This entry covers 15 crystals that contain aluminium. Their bulk modulus, Young's modulus, elastic constant C11 and elastic constant C44 come from r2SCAN+D3(BJ) calculations run in VASP 6.6.1.

| crystal | structure | bulk modulus (GPa) | Young's modulus (GPa) | C11 (GPa) | C44 (GPa) |
|---|---|---|---|---|---|
| Ga3AlN4 | P-43m | 207.86 | 292.3 | 292.7 | 172 |
| Al4PN3 | P-43m | 166.95 | 241.8 | 246.8 | 132 |
| AlIn3N4 | P-43m | 158.62 | 177.8 | 208.6 | 101 |
| AlP | Pa-3 | 90.52 | 145.7 | 166.0 | 61 |
| AlP | zinc blende | 93.27 | 132.1 | 140.1 | 68 |
| AlAs | Pa-3 | 76.56 | 125.6 | 141.8 | 53 |
| Al2Au | antifluorite | 124.07 | 123.4 | 167.4 | 59 |
| AlGaIn2P4 | P3m1 | 81.41 | 107.3 | 141.2 | 34 |
| AlGaInAs3 | P3m1 | 70.43 | 99.5 | 127.7 | 35 |
| Al2SbAs | P-4m2 | 66.86 | 96.2 | 125.4 | 49 |
| Al4Sb3P | P-43m | 64.55 | 91.9 | 98.3 | 46 |
| AlSb | wurtzite | 57.78 | 80.7 | 104.9 | 25 |
| AlGaInSb3 | P3m1 | 51.38 | 68.6 | 90.2 | 25 |
| InAlSb2 | P3m1 | 51.47 | 68.5 | 91.0 | 21 |
| AlInTe2 | P-6m2 | 23.37 | 35.4 | 65.4 | 8 |

In general, where the Young's modulus is higher, the bulk modulus is higher too, with some exceptions. AlP (Pa-3) and Al2Au go against this: AlP (Pa-3) has a Young's modulus of 145.7 GPa and Al2Au one of 123.4 GPa, but the bulk modulus is 90.52 GPa for AlP (Pa-3) and 124.07 GPa for Al2Au, so that of AlP (Pa-3) is lower. The 3 crystals that contain nitrogen have a mean Young's modulus of 237.3 GPa, the others one of 97.9 GPa.